Results for density, Fermi velocity and lattice parameter c of crystals of the CdI2 type

Calculated values of the density, Fermi velocity and lattice parameter c are reported here for 15 crystals of the CdI2 type. All calculations were carried out in Quantum ESPRESSO 7.5 at the LDA level. Densities calculated with LDA are usually slightly too high, since the volumes are usually slightly smaller than measured ones.

```
crystal  density (g/cm³)  mean Fermi velocity (×10⁵ m/s)  c (Å)
ZrTe2                6.9                           5.579  6.482
TaSe2                9.2                           5.988  6.093
NbSe2                6.9                           5.335  6.049
VSe2                 6.4                           3.257  5.930
Ge2O                 6.5                           9.809  5.746
NbS2                 4.9                           5.094  5.671
Sc2C                 3.3                           2.081  5.565
VS2                  4.1                           3.629  5.541
BaSi2                4.5                           5.945  5.160
PdTe2                8.5                           6.857  5.027
IrSe2               10.3                           4.660  4.921
Ta2C                15.5                           3.946  4.891
CaSi2                2.6                           6.444  4.733
Ti2N                 5.2                           2.119  4.706
Ti2O                 5.3                           3.535  4.671
```

Across these crystals, the Fermi velocity gives no clear indication of the density. The density ranges from 2.6 g/cm³ for CaSi2 to 15.5 g/cm³ for Ta2C.